For 8 crystals of space group Pmm2, the formation energy, density, effective hole mass and effective electron mass given below were calculated with PBEsol using VASP 6.6.1.

```
crystal         formation energy (eV/atom)  density (g/cm³)  hole mass (mₑ)  electron mass (mₑ)
TiPbSO2                              -1.83              6.7            0.24                 0.2
ZrSnPb2O6                            -2.03              8.5            0.63                 0.3
Hf3Si2GeSn2O16                       -2.61              7.4            1.68                 0.3
MgZr2PbO6                            -2.70              6.0            1.64                 0.5
Cs5Rb6NaO12                          -1.08              4.2            3.62                 0.8
Mg2Zn2Te3S                           -0.69              4.4            0.48                 0.1
Sc3Al2GaN6                           -1.45              4.7            0.45                 0.3
AlGa5As4P2                           -0.35              4.7            0.15                 0.1
```

- The density ranges from 4.2 g/cm³ for Cs5Rb6NaO12 to 8.5 g/cm³ for ZrSnPb2O6.
- Crystals with a higher density mostly have a lower formation energy.
- ZrSnPb2O6 and MgZr2PbO6 go against this tendency: ZrSnPb2O6 has the higher density (8.5 g/cm³ against 6.0 g/cm³), yet its formation energy, -2.03 eV/atom, is higher than that of MgZr2PbO6, -2.70 eV/atom.
- Of the crystals listed, 3 contain lead. Their mean density is 7.1 g/cm³, compared with 5.1 g/cm³ for the others.